# Computed minimum direct gap and effective electron mass across crystals of three elements

The table lists the minimum direct gap and effective electron mass of 7 crystals of three elements, calculated with AM05+U in VASP. The geometries come from an earlier relaxation with PBEsol. The calculations do not provide the mean atomic mass. It is obtained from the formula of each crystal.

```
crystal,structure,minimum direct gap (eV),electron mass (mₑ),mean atomic mass (u)
CuBiO2,R-3m,2.2,0.4,76.13
CaIn2Se4,I-4,1.8,0.2,83.66
HfSnS4,Pc,0.4,0.6,70.91
Au3PS4,Pmn2_1,1.3,0.5,93.77
V2Zn2O7,C2/m,2.6,1.4,31.33
ZnCdCl4,I-4,3.8,0.5,53.27
CrSbO3,R3c,2.5,0.6,44.35
```

The mean atomic mass mostly decreases as the minimum direct gap increases, so a larger minimum direct gap usually means a lower mean atomic mass. The tendency does not hold for CaIn2Se4 and HfSnS4. Although CaIn2Se4 has a larger minimum direct gap, 1.8 eV compared with 0.4 eV, its mean atomic mass of 83.66 u is higher than the 70.91 u of HfSnS4. Of all crystals listed, ZnCdCl4 has the largest minimum direct gap (3.8 eV), while HfSnS4 has the smallest minimum direct gap (0.4 eV).